Listed below are the mean nearest-neighbour distance and band gap of 11 crystals of space group Cm, each of them calculated at the PBEsol level with Quantum ESPRESSO.

```
crystal,mean nearest-neighbour distance (Å),band gap (eV)
Ti5Se3S,2.5123,0.000
Sc2Al3In2N7,2.0648,2.324
Ti3VO8,1.8318,0.185
LaYSc2O6,2.0940,3.266
MgZn3Cd2O6,2.0022,0.428
AlB3PN3,1.5739,0.451
AlGa3As3P,2.4065,0.898
Ta2W2CN3,1.9651,0.000
MgCdTe2,2.7938,1.419
MgAu2SiSe3S,2.3191,0.386
Mn2MoSiO7,1.7641,0.470
```

For the crystals considered here, knowing the mean nearest-neighbour distance says little about the band gap, as no consistent relation between them can be seen.